Table of transverse speed of sound, bulk modulus and density, crystals that contain silicon

Below are 10 crystals that contain silicon. For each, transverse speed of sound, bulk modulus and density were calculated with r2SCAN, using the unnamed plane-wave code.

| crystal | structure | transverse speed of sound (km/s) | bulk modulus (GPa) | density (g/cm³) |
|---|---|---|---|---|
| Re2SiGe | P2_1 | 2.528 | 245.33 | 13.9 |
| CoSi2 | fluorite | 3.917 | 198.17 | 5.1 |
| SiGeSn2O8 | Cmm2 | 4.528 | 234.90 | 6.3 |
| SiGe | wurtzite | 4.030 | 84.37 | 3.9 |
| SiC | C2/m | 7.396 | 200.61 | 3.1 |
| ZrNbSi2 | R-3m | 3.293 | 133.72 | 5.5 |
| SiSn3O8 | P2/m | 4.142 | 228.75 | 6.5 |
| RhSi | P2_13 | 3.357 | 245.35 | 8.5 |
| Si2Ge4SnPb | Cm | 2.777 | 62.26 | 5.5 |
| V2Mo2Si7Ge | Cm | 5.198 | 196.23 | 5.9 |

A higher density mostly goes with a higher bulk modulus. Si2Ge4SnPb and SiC break the trend. The density is higher for Si2Ge4SnPb (5.5 g/cm³) than for SiC (3.1 g/cm³). The bulk modulus is lower for Si2Ge4SnPb (62.26 GPa) than for SiC (200.61 GPa). RhSi has the highest bulk modulus in the table, 245.35 GPa. The lowest bulk modulus belongs to Si2Ge4SnPb, with 62.26 GPa.

These calculations do not show whether all of these crystals can be made. Some exist only on paper.